The table below lists the Debye temperature and longitudinal speed of sound of 13 crystals that contain phosphorus, calculated with PET-OMat-S in UPET.

```
crystal      structure  elastic Debye temperature (K)  longitudinal speed of sound (km/s)
AgPSe             Pnma                          185.7                                 3.5
LiLaPbP2          Pmmm                          204.3                                 3.6
In4Sb3P           Pmm2                          205.0                                 3.6
In4CdP4Se          R3m                          265.3                                 4.4
AlTlAsP             Cc                          267.0                                 4.2
Ga6Sb3As2P        P31m                          273.9                                 4.3
Ni2Sb2PCl         P2_1                          279.9                                 4.3
GaIn4P5           Imm2                          308.5                                 4.8
AlIn4P5           Imm2                          321.4                                 5.1
Zn2Ge2As3P          C2                          334.7                                 4.9
MgSiAsP     I2_12_12_1                          383.2                                 6.0
Ta2NbMoP4           Pm                          420.0                                 5.7
Ru3OsP8           C2/m                          589.4                                 7.3
```

- The Debye temperature ranges from 185.7 K for AgPSe to 589.4 K for Ru3OsP8.
- The longitudinal speed of sound and the Debye temperature tend to rise together: a higher longitudinal speed of sound usually comes with a higher Debye temperature.
- In4CdP4Se goes against this trend. Its longitudinal speed of sound is higher than that of Ga6Sb3As2P, 4.4 km/s against 4.3 km/s. Yet its Debye temperature is lower, 265.3 K against 273.9 K.